**Change in volume per atom and distance to the site's neighbours of point defects in crystals that contain titanium**

We calculated change in volume per atom and distance to the site's neighbours for 11 point defects in crystals that contain titanium with PBEsol, using VASP. The table gives the results.

```
crystal	crystal structure	defect	change in volume (%)	mean distance to neighbours (Å)
TiNiSi	Pnma	Sn-doped, cell of 24 atoms	3.236	2.604
ScTiN2	P3m1	16.7% S	8.840	2.537
TiSi	Cmmm	Sc-doped, cell of 32 atoms	1.101	2.783
Mg3Zr2Ti2Cd	I4mm	25% Ta	-2.143	3.031
Zr2TiN3	P2/m	12.5% Nb	-1.130	2.210
TiB	Pnma	25% Hf	5.843	2.453
Ti2CuS4	spinel	6.25% As	0.927	2.451
LiTi2O4	spinel	12.5% B	3.716	2.146
Ti3TaSi4	Pmmm	As-doped, cell of 32 atoms	1.271	2.821
TiTa2Si3Ge3	C2	25% Hf	1.610	2.752
ZrTiN2	P-6m2	25% Ta	-1.570	2.180
```

In this set, the distance to the site's neighbours does not follow the change in volume per atom in any clear way. Separating the 3 crystals that contain zirconium gives a mean change in volume per atom of −1.614 % for them and 3.318 % for the rest. ScTiN2 with 16.7% S has the largest change in volume per atom in the table, 8.840 %. The smallest change in volume per atom, −2.143 %, belongs to Mg3Zr2Ti2Cd with 25% Ta.